## Density and volume per atom of crystals of space group P4/mmm

The table below gives the density and volume per atom of 19 crystals of space group P4/mmm, calculated with PBEsol in GPAW. Mean atomic masses are included for reference. They are fixed by the composition and do not come from the calculations.

```
crystal	density (g/cm³)	volume per atom (Å³)	mean atomic mass (u)
Pb4Se3S	8.239	27.7	137
ZnSiBi2	9.188	23.1	128
InAu2Pd	14.911	17.1	154
TiZnAu6	16.033	16.8	162
GaHgRe2	16.977	15.7	161
Ti2AuPt	12.934	15.7	122
Ta2NbRu3	13.470	15.6	126
TiNbAl6	4.042	15.5	38
HfNbNi2	10.918	14.8	97
Al2PtW	12.372	14.5	108
BaHf2PbO6	9.286	14.3	80
Ti2Ru3Mo	9.634	14.2	82
VRh6Sb	11.569	14.2	99
Mn2CdSi	7.776	13.4	63
Ni4PtSi5	8.097	11.7	57
Sr4Fe3WO12	6.371	11.6	45
MnFe6Ni	8.431	11.0	56
GaCo4Ni3	9.229	10.8	60
Ru8N5	10.465	10.7	68
```

On balance, a larger volume per atom goes with a higher mean atomic mass in this set. TiNbAl6 and Ru8N5 illustrate an exception: the volume per atom of TiNbAl6 (15.5 Å³) is larger than that of Ru8N5 (10.7 Å³), but the mean atomic mass of TiNbAl6 (38 u) is lower than that of Ru8N5 (68 u).